The values in the following table, the outward shift of the neighbours, maximum shift of a host atom and defect formation energy of 9 point defects in crystals that contain yttrium, were obtained from PET-OMat-S calculations in UPET.

```
crystal	crystal structure	defect	mean outward shift of neighbours (Å)	max. shift of a host atom (Å)	defect formation energy (eV)
YAl2InN4	P3m1	Y vacancy, +3% biaxial strain in the (0001) plane, cell of 31 atoms	0.31	1.153	8.8
LaYAlGaO6	R3	Y vacancy, cell of 39 atoms	0.26	0.286	11.8
YAlO3	R32	Y vacancy, cell of 39 atoms	0.19	0.778	10.4
YNbC2	R-3m	C vacancy, cell of 27 atoms	0.12	0.196	-0.1
Y3Al2GaIn2N8	Cm	Y-on-In antisite (site 2 of 2), cell of 32 atoms	0.04	0.438	-4.0
Y4Sn3	I-43d	Sn-on-Y antisite, cell of 28 atoms	0.00	0.120	3.5
YIn5Co	P4/mmm	In-on-Y antisite, cell of 28 atoms	-0.01	0.117	2.7
YAl4GaN6	Cm	N vacancy (site 1 of 6), cell of 35 atoms	-0.09	0.141	2.4
YTaO4	P2_1	Ta-on-Y antisite, cell of 24 atoms	-0.17	0.284	4.4
```

The largest maximum shift of a host atom belongs to the Y vacancy in YAl2InN4 (1.153 Å) and the smallest to the In-on-Y antisite in YIn5Co (0.117 Å). On the whole, the outward shift of the neighbours is larger where the maximum shift of a host atom is larger, although the rule is not strict. One exception is the Ta-on-Y antisite in YTaO4, which has a larger maximum shift of a host atom than the Sn-on-Y antisite in Y4Sn3 (0.284 Å against 0.120 Å) but a smaller outward shift of the neighbours (-0.17 Å against 0.00 Å). Here the defects carry no charge, and the energies refer to exchanging atoms with the pure elements.